### Calculated density, maximum zone-centre phonon frequency without LO shift and minimum optical phonon frequency of elemental crystals

Calculations with PET-OMAD-S in UPET provide the density, maximum zone-centre phonon frequency without LO shift and minimum optical phonon frequency of 11 elemental crystals, which are set out in the table below.

| crystal | structure | density (g/cm³) | max. phonon at Γ, no LO shift (cm⁻¹) | min. optical phonon at Γ (cm⁻¹) |
|---|---|---|---|---|
| Ba | hcp | 3.9 | 67.82 | 26.26 |
| Cd | hcp | 8.9 | 101.92 | 31.75 |
| Pd | P6_3/mmc | 12.1 | 228.69 | 51.84 |
| Ge | Ia-3 | 5.8 | 249.95 | 61.99 |
| Sb | R-3m | 6.8 | 135.46 | 92.05 |
| Al | P6_3/mmc | 2.8 | 315.09 | 98.45 |
| Ir | R-3m | 22.7 | 183.43 | 111.23 |
| Si | R-3 | 2.6 | 487.98 | 115.23 |
| P | R-3m | 3.4 | 307.07 | 237.22 |
| Fe | hcp | 9.4 | 296.67 | 248.45 |
| C | Ia-3 | 3.6 | 1322.69 | 812.71 |

The highest maximum zone-centre phonon frequency without LO shift in the table is found for C, namely 1322.69 cm⁻¹, and the lowest for Ba, namely 67.82 cm⁻¹. In most cases, a crystal whose maximum zone-centre phonon frequency without LO shift is higher than that of another also has the higher minimum optical phonon frequency of the two, though some pairs depart from this pattern.

An exception can be seen in Pd compared with Sb, since Pd has a higher maximum zone-centre phonon frequency without LO shift (228.69 cm⁻¹ as opposed to 135.46 cm⁻¹) but a lower minimum optical phonon frequency (51.84 cm⁻¹ as opposed to 92.05 cm⁻¹). Likewise, Ge has a higher maximum zone-centre phonon frequency without LO shift than Ir, with 249.95 cm⁻¹ as opposed to 183.43 cm⁻¹, but its minimum optical phonon frequency is lower: 61.99 cm⁻¹ for Ge and 111.23 cm⁻¹ for Ir.